Here 14 crystals of three elements are set out with their Poisson's ratio and bulk modulus. None of these figures is measured: each was computed with SevenNet-0 in SevenNet.

```json
[
  {"crystal": "HfMo3N4 (P-3m1)", "Poisson's ratio": 0.35, "bulk modulus (GPa)": 354.8},
  {"crystal": "Ga3AlN4 (Pm-3m)", "Poisson's ratio": 0.33, "bulk modulus (GPa)": 287.2},
  {"crystal": "Hf2TiC3 (Immm)", "Poisson's ratio": 0.26, "bulk modulus (GPa)": 254.2},
  {"crystal": "Ti2WSi2 (P4/mbm)", "Poisson's ratio": 0.34, "bulk modulus (GPa)": 172.0},
  {"crystal": "Co3Pt4Sn4 (P3m1)", "Poisson's ratio": 0.47, "bulk modulus (GPa)": 142.0},
  {"crystal": "FeAsI (Pmn2_1)", "Poisson's ratio": 0.33, "bulk modulus (GPa)": 117.4},
  {"crystal": "ZnCd2O3 (P-6m2)", "Poisson's ratio": 0.40, "bulk modulus (GPa)": 112.7},
  {"crystal": "Zr3Nb3Hg2 (R-3)", "Poisson's ratio": 0.42, "bulk modulus (GPa)": 109.9},
  {"crystal": "Ga3CoCu (P3m1)", "Poisson's ratio": 0.39, "bulk modulus (GPa)": 109.5},
  {"crystal": "GaB3As4 (Pmm2)", "Poisson's ratio": 0.31, "bulk modulus (GPa)": 100.4},
  {"crystal": "NaBiO3 (R3c)", "Poisson's ratio": 0.27, "bulk modulus (GPa)": 86.7},
  {"crystal": "Zn4S3O (P-43m)", "Poisson's ratio": 0.32, "bulk modulus (GPa)": 70.2},
  {"crystal": "InAuBi (P4/nmm)", "Poisson's ratio": 0.43, "bulk modulus (GPa)": 48.7},
  {"crystal": "InAuSn (P4/nmm)", "Poisson's ratio": 0.44, "bulk modulus (GPa)": 48.2}
]
```

Of all the crystals listed, Co3Pt4Sn4 has the highest Poisson's ratio (0.47) and Hf2TiC3 the lowest (0.26). Knowing the Poisson's ratio of a crystal in this table tells us little about its bulk modulus.